The table lists the minimum direct gap and volume per atom of 16 crystals that contain tantalum, all calculated with PBE in SIESTA.

| crystal | structure | minimum direct gap (eV) | volume per atom (Å³) |
|---|---|---|---|
| Li2TaNbO6 | R-3 | 2.9 | 10.90 |
| LuTaO4 | P-4m2 | 2.7 | 11.47 |
| Ta3Al3N8 | P-6 | 1.8 | 14.24 |
| TaVAl2O8 | Cm | 2.2 | 11.61 |
| TaAlO4 | P-4m2 | 3.0 | 10.07 |
| TaO2F | P4_2/mmc | 2.5 | 15.31 |
| TaVO5 | I4mm | 0.2 | 17.35 |
| CsLiTa2O6 | P4/mmm | 2.0 | 13.26 |
| TaNbAg2O6 | R3 | 2.0 | 12.55 |
| NaLiTa2O6 | Cmmm | 2.7 | 11.90 |
| K2TaNbO6 | Fm-3m | 1.7 | 13.05 |
| TaAlO4 | C2/m | 4.4 | 12.12 |
| ScTaO4 | C2/c | 3.8 | 11.31 |
| ScTaO4 | Pnc2 | 3.5 | 11.91 |
| RbLiTa2O6 | P4/mmm | 2.1 | 12.90 |
| Ta3SbO10 | P4mm | 1.2 | 19.10 |

Volume per atom and minimum direct gap roughly move against each other: where the volume per atom is larger, the minimum direct gap is mostly smaller. The trend fails for TaAlO4 (C2/m) and Li2TaNbO6. TaAlO4 (C2/m) leads in volume per atom, 12.12 Å³ to 10.90 Å³, and yet its minimum direct gap of 4.4 eV is larger than the 2.9 eV of Li2TaNbO6.

One limit of these calculations is that they do not show whether the crystals can be made. Some of them are purely on paper.